### Overview of the calculated density, longitudinal speed of sound, Poisson's ratio and shear modulus of crystals that contain tellurium

Calculations with LDA, carried out in Quantum ESPRESSO 7.5, provided the density, longitudinal speed of sound, Poisson's ratio and shear modulus of the 13 crystals that contain tellurium given in the table.

| crystal | structure | density (g/cm³) | longitudinal speed of sound (km/s) | Poisson's ratio | shear modulus (GPa) |
|---|---|---|---|---|---|
| ZnHg2Te3 | I-4m2 | 7.5 | 3.120 | 0.35 | 17.1 |
| Cd2TeSe | P3m1 | 5.9 | 3.433 | 0.37 | 14.3 |
| ZnTe | wurtzite | 5.9 | 3.905 | 0.30 | 25.5 |
| AlInAg2Te4 | I-4 | 5.9 | 3.578 | 0.35 | 17.0 |
| Zn4Te3Se | P-43m | 5.9 | 4.039 | 0.30 | 26.9 |
| Zn2TeSe | P3m1 | 5.8 | 4.134 | 0.31 | 27.1 |
| Zn4TeO7 | F-43m | 5.3 | 6.039 | 0.41 | 30.7 |
| Ba2TeSe | P4/mmm | 5.3 | 3.565 | 0.27 | 21.4 |
| BeTe | zinc blende | 5.3 | 4.815 | 0.22 | 43.5 |
| SrTe | rock salt | 5.1 | 3.719 | 0.25 | 23.8 |
| Be2TeSe | I-42d | 4.9 | 5.300 | 0.22 | 49.4 |
| CaTe | rock salt | 4.7 | 4.198 | 0.24 | 28.0 |
| Na2Te | antifluorite | 3.2 | 3.506 | 0.27 | 12.3 |

Where the Poisson's ratio is higher, the density is mostly higher too. An exception to this trend is Zn4TeO7: its Poisson's ratio is higher than that of ZnTe (0.41 vs 0.30), yet its density is lower (5.3 g/cm³ vs 5.9 g/cm³). An additional case in which the trend is not obeyed is given by Na2Te and BeTe. Of the two, the higher Poisson's ratio is found for Na2Te, at 0.27 versus 0.22, while the density of Na2Te is lower, at 3.2 g/cm³ versus 5.3 g/cm³. Of the crystals listed, ZnHg2Te3 has the highest density (7.5 g/cm³) and Na2Te the lowest density (3.2 g/cm³).